**Crystals that contain bismuth compared by volume per atom and density**

I ran PBE calculations in VASP 6.6.1 for 11 crystals that contain bismuth, and the table collects the resulting volume per atom and density. The mean atomic mass in the table follows from the formula alone, not from any calculation.

| crystal | structure | volume per atom (Å³) | mean atomic mass (u) | density (g/cm³) |
|---|---|---|---|---|
| IrBi | wurtzite | 28.64 | 201 | 11.6 |
| Bi2Se3 | Cmmm | 31.41 | 131 | 6.9 |
| ScBiTe3 | P4mm | 34.56 | 127 | 6.1 |
| Zn3Bi2 | Pm-3m | 30.16 | 123 | 6.8 |
| PrBiC | P4/mmm | 28.42 | 121 | 7.0 |
| Sr3Bi | Fm-3m | 42.00 | 118 | 4.7 |
| BiO | CsCl type | 16.72 | 112 | 11.2 |
| BiN | Amm2 | 17.21 | 111 | 10.8 |
| BiAs3 | Cu3Au type | 22.47 | 108 | 8.0 |
| GaBiSe4 | P-6m2 | 22.76 | 99 | 7.2 |
| Zn5BiO | F-43m | 19.24 | 79 | 6.8 |

I see a general tendency for the density to be lower when the volume per atom is larger. It is a tendency, not a law. The rule does not hold for IrBi compared with Zn5BiO. Its volume per atom is larger (28.64 Å³ versus 19.24 Å³), but its density is higher (11.6 g/cm³ versus 6.8 g/cm³). Why is IrBi denser than Zn5BiO when its volume per atom is larger? Its atoms are heavier on average, 201 u compared with 79 u. Density is simply the mean atomic mass divided by the volume per atom, and here the mass wins. IrBi has the highest density here (11.6 g/cm³), while Sr3Bi sits at the other end with 4.7 g/cm³. IrBi and PrBiC have almost the same volume per atom, 28.64 Å³ and 28.42 Å³, but clearly different densities: 11.6 g/cm³ and 7.0 g/cm³.